The following table collects the calculated substitution energy and distance to the site's neighbours of 8 tungsten-doped crystals. The calculations were carried out in VASP 6.6.1 at the PBE level.

| crystal | crystal structure | defect | substitution energy (eV) | mean distance to neighbours (Å) |
|---|---|---|---|---|
| Ta | bcc | W-doped, cell of 32 atoms | -0.19 | 2.829 |
| Nb | bcc | W-doped, cell of 32 atoms | -0.11 | 2.826 |
| MoSi2 | P6_222 | W-doped, cell of 27 atoms | 0.57 | 2.634 |
| VO2 | P4_2/mnm | W-doped, cell of 24 atoms | 0.68 | 1.938 |
| Ti2RuRe | Heusler | W-doped, cell of 32 atoms | 1.11 | 2.713 |
| LiNbO3 | R3c | W-doped, cell of 40 atoms | 2.75 | 1.921 |
| Ti5CN4 | I4/m | W-doped, cell of 30 atoms | 2.85 | 2.151 |
| ScAl2InO6 | R3 | W-doped, cell of 40 atoms | 7.14 | 2.120 |

- Crystals with a larger distance to the site's neighbours tend to have a lower substitution energy.
- Of W-doped Ti5CN4 and W-doped VO2, it is W-doped Ti5CN4 that has the larger distance to the site's neighbours (2.151 Å, against 1.938 Å for W-doped VO2). Its substitution energy, however, is higher: 2.85 eV against 0.68 eV.
- The 3 crystals that contain oxygen have a mean distance to the site's neighbours of 1.993 Å. For the remaining crystals the mean is 2.631 Å.
- The distance to the site's neighbours hardly distinguishes W-doped Ti5CN4 from W-doped ScAl2InO6 (2.151 Å against 2.120 Å). The substitution energy, however, is 2.85 eV for W-doped Ti5CN4 and 7.14 eV for W-doped ScAl2InO6.
- Of all crystals listed, W-doped Ta has the largest distance to the site's neighbours (2.829 Å) and W-doped LiNbO3 the smallest (1.921 Å).

The defects are neutral, and their energies refer to atoms exchanged with the pure elements.